**Minimum direct gaps of crystals of three elements**

VASP calculations at the LAK level were carried out for 18 crystals of three elements, and the resulting minimum direct gaps are tabulated below. Structural relaxation was carried out in advance with PBEsol. No calculation is required for the mean atomic mass, which is determined by the formula.

```
crystal                    minimum direct gap (eV)  mean atomic mass (u)
LiPO3 (R-3c)                                  5.09                    17
Si3GeO8 (Cmmm)                                5.08                    24
LaAlO3 (I4/mcm)                               4.36                    43
SiGeO4 (P-42_1m)                              4.09                    27
ScGaO3 (P6_3/mmc)                             3.99                    33
PbZrO3 (Amm2)                                 3.55                    69
YAl5N6 (P2/m)                                 2.67                    26
Zr3SiO8 (P-4m2)                               2.53                    36
ZrSnO3 (cubic perovskite)                     2.31                    52
MgZn2O3 (P6_3mc)                              2.08                    34
HfSiC2 (P3m1)                                 1.90                    58
Ga3As2P (P6_3mc)                              1.54                    65
ZrSi4C5 (R3m)                                 1.37                    26
LiCuO2 (C2/m)                                 1.25                    26
HfSnS4 (Imma)                                 1.08                    71
Pb3TeSe2 (Immm)                               0.83                   151
GaTlTe2 (I4/mcm)                              0.79                   132
HfSiGe2 (R3m)                                 0.68                    88
```

Where the minimum direct gap is larger, the mean atomic mass is, as a rule, lower. This tendency is not followed by PbZrO3 and LiCuO2. Although PbZrO3 has the larger minimum direct gap (3.55 eV against 1.25 eV), its mean atomic mass is higher (69 u against 26 u). The minimum direct gap ranges from 0.68 eV for HfSiGe2 to 5.09 eV for LiPO3.